# Computed change in volume per atom and distance to the site's neighbours for a set of sulfur-doped crystals that contain selenium

Each of the 9 sulfur-doped crystals that contain selenium in the table has its change in volume per atom and distance to the site's neighbours from a calculation with PBE+D3(BJ), run in GPAW 26.7.0.

<table>
<tr><th>crystal</th><th>crystal structure</th><th>defect</th><th>change in volume (%)</th><th>mean distance to neighbours (Å)</th></tr>
<tr><td>Ta2Se</td><td>P4/nmm</td><td>S-doped, cell of 24 atoms</td><td>−1.07</td><td>2.56</td></tr>
<tr><td>Se</td><td>P3_121</td><td>S-doped, cell of 27 atoms</td><td>−0.22</td><td>2.29</td></tr>
<tr><td>WMoSe4</td><td>Pmma</td><td>S-doped, cell of 24 atoms</td><td>−0.70</td><td>2.41</td></tr>
<tr><td>WSe2</td><td>P6_3/mmc</td><td>S-doped, cell of 24 atoms</td><td>−0.71</td><td>2.41</td></tr>
<tr><td>TaSe2</td><td>P6_3/mmc</td><td>S-doped, cell of 24 atoms</td><td>−0.66</td><td>2.46</td></tr>
<tr><td>As2Se3</td><td>C2/m</td><td>S-doped, cell of 30 atoms</td><td>−0.63</td><td>2.51</td></tr>
<tr><td>Al2Se2BrCl</td><td>Pmm2</td><td>S-doped, −1.2% biaxial strain in the (001) plane, cell of 24 atoms</td><td>−0.10</td><td>2.23</td></tr>
<tr><td>Ga4Te3Se</td><td>P3m1</td><td>S-doped, cell of 32 atoms</td><td>−0.65</td><td>2.45</td></tr>
<tr><td>GaInTeSe</td><td>P-6m2</td><td>S-doped, cell of 32 atoms</td><td>−1.52</td><td>2.53</td></tr>
</table>

The change in volume per atom and the distance to the site's neighbours tend to move in opposite directions: a larger change in volume per atom usually comes with a smaller distance to the site's neighbours. The tendency does not hold for S-doped As2Se3 and S-doped WSe2. The change in volume per atom of S-doped As2Se3 is larger (−0.63 % against −0.71 %), but its distance to the site's neighbours is larger (2.51 Å against 2.41 Å). The largest distance to the site's neighbours belongs to S-doped Ta2Se (2.56 Å), the smallest distance to the site's neighbours to S-doped Al2Se2BrCl (2.23 Å).